The table below lists the distance to the site's neighbours and change in volume per atom of 7 point defects in crystals that contain titanium, all calculated with vdW-DF3-opt2 in Quantum ESPRESSO.

```
crystal,crystal structure,defect,mean distance to neighbours (Å),change in volume (%)
SrTiO3,I4/mcm,"Cu-doped, cell of 40 atoms",1.96,-0.526
Ti4AlN3,P6_3/mmc,4.17% C,2.12,0.105
Ti4ZnPbN2,P-6m2,25% O,2.10,0.108
TiO2,I4_1/amd,"Pt-doped, cell of 30 atoms",2.00,0.883
Ti7TaC4,R3m,"Zr-doped, cell of 48 atoms",2.24,0.912
TiB2,P6/mmm,"Zr-doped, cell of 54 atoms",2.42,1.280
Sr2TiO4,I4/mmm,"Se-doped, cell of 35 atoms",2.39,6.312
```

- At the top end of the change in volume per atom range sits Se-doped Sr2TiO4 with 6.312 %, and at the bottom end sits Cu-doped SrTiO3 with −0.526 %.
- There is a general tendency for the change in volume per atom to be larger in crystals whose distance to the site's neighbours is larger.
- Exceptions exist. Take Ti4AlN3 with 4.17% C: its distance to the site's neighbours, 2.12 Å, is larger than that of Pt-doped TiO2, 2.00 Å. Yet its change in volume per atom, 0.105 %, is smaller than that of Pt-doped TiO2, 0.883 %.